**Crystals that contain titanium: density of states near the Fermi level and net spin moment per atom**

The workflow computed density of states near the Fermi level and net spin moment per atom for 7 crystals that contain titanium. It used LDA as the method and FLEUR as the program. The results are collected in the following table. The calculations start from structures that had already been relaxed with PBE+D3(BJ). Mean atomic masses are taken from the chemical formulas. They are not outputs of the calculations.

```
crystal            mean atomic mass (u)  DOS within 0.2 eV of the Fermi level (states/eV per atom)  net moment per atom (μB)
TiVS4 (P-3m1)                     37.84                                                      0.592                     0.000
TiMoTe2S2 (P-6m2)                 77.19                                                      0.641                     0.000
TiCl3 (R-3)                       38.55                                                      0.674                     0.250
TiWTeS3 (P3m1)                    75.91                                                      0.695                     0.000
TiWTe2S2 (P-6m2)                  91.84                                                      0.703                     0.000
TiReSe4 (P-6m2)                   91.66                                                      0.753                     0.000
TiReTe2S2 (P-6m2)                 92.23                                                      0.846                     0.000
```

The highest density of states near the Fermi level in the table is that of TiReTe2S2, 0.846 states/eV per atom. The lowest is that of TiVS4, 0.592 states/eV per atom. As a rule, the mean atomic mass is higher in crystals whose density of states near the Fermi level is higher. TiCl3 and TiMoTe2S2 are an example of an exception. Although the density of states near the Fermi level of TiCl3 is higher, at 0.674 states/eV per atom against 0.641 states/eV per atom, its mean atomic mass is lower, at 38.55 u against 77.19 u.